Crystals that contain tin and their calculated mean nearest-neighbour distance and density

Listed below are the calculated mean nearest-neighbour distance and density of 10 crystals that contain tin. The calculations were done with PBEsol in VASP 6.6.1.

```
crystal	structure	mean nearest-neighbour distance (Å)	density (g/cm³)
Sn5Se4S	Immm	2.936	6.057
Zr2NbSnO8	Amm2	2.046	6.389
Si5Ge2Sn3	R3m	2.460	4.371
Au2SnTe3	Imm2	2.710	7.779
Ba2ZrSnS6	P4/mmm	2.696	4.513
Cd2Sn2TeS3	P3m1	2.657	4.918
SiSn3Pb6	R3m	2.843	7.329
BaNaSnBiO6	F-43m	2.229	6.834
Ti2GeSnO8	Cmm2	1.932	5.421
Si7Sn	Cmm2	2.383	2.868
```

In this table, the density and the mean nearest-neighbour distance show no clear relation to each other. The highest density in the table belongs to Au2SnTe3, with 7.779 g/cm³, and the lowest density to Si7Sn, with 2.868 g/cm³.